**On the density and mean nearest-neighbour distance of crystals with the zinc-blende structure**

The table lists density and mean nearest-neighbour distance for 16 crystals with the zinc-blende structure, calculated with CHGNet 0.3.0 in the chgnet package. Unlike the other columns, the mean atomic mass follows from the formula alone.

```
crystal,mean atomic mass (u),density (g/cm³),mean nearest-neighbour distance (Å)
VN,32,4.840,1.934
GaN,42,5.960,1.964
InN,64,6.640,2.187
SnC,65,6.593,2.203
BeSe,44,4.228,2.239
YO,52,4.820,2.273
GaP,50,4.015,2.382
SiGe,50,3.779,2.431
CuBr,72,5.168,2.465
ZnSe,72,5.063,2.487
CdSe,96,5.319,2.687
HgSe,140,7.513,2.717
SnS,75,3.729,2.794
GePb,140,6.808,2.809
GeTe,100,4.547,2.874
TlI,166,4.638,3.377
```

Values of mean nearest-neighbour distance run from 1.934 Å (VN) up to 3.377 Å (TlI). A larger mean nearest-neighbour distance mostly goes with a higher mean atomic mass. An exception: SiGe has the larger mean nearest-neighbour distance (2.431 Å against 2.203 Å for SnC) but a lower mean atomic mass (50 u against 65 u). GaP is another exception: its mean nearest-neighbour distance is larger than that of InN (2.382 Å against 2.187 Å), yet its mean atomic mass is lower (50 u against 64 u).